# Crystals that contain oxygen: calculated bulk modulus and mean nearest-neighbour distance

For 8 crystals that contain oxygen, we calculated the bulk modulus and mean nearest-neighbour distance with CHGNet 0.3.0, using the chgnet package. The results are given below. Mean atomic masses are obtained from the formula and are not results of the calculations.

```
crystal     structure  bulk modulus (GPa)  mean atomic mass (u)  mean nearest-neighbour distance (Å)
Mn3Co2O5         R-3m                 118                  36.3                                 2.19
NbIn2SbO8          P2                 128                  47.7                                 2.00
ZrHfNbMoO8         P2                 134                  48.9                                 2.04
LaScAlBiO6         R3                 136                  51.6                                 2.04
ScFe3O6            R3                 138                  30.8                                 2.01
Hf2TiMoO8          P2                 144                  52.4                                 2.00
W3MoO12         Im-3m                 189                  52.5                                 1.93
WMo3O12         Im-3m                 192                  41.5                                 1.92
```

The bulk modulus mostly decreases as the mean nearest-neighbour distance increases. Compared with NbIn2SbO8, LaScAlBiO6 has a larger mean nearest-neighbour distance (2.04 Å against 2.00 Å) but a higher bulk modulus (136 GPa against 128 GPa), contrary to the trend. For the 4 crystals that contain molybdenum, the mean bulk modulus is 165 GPa. The remaining crystals average 130 GPa.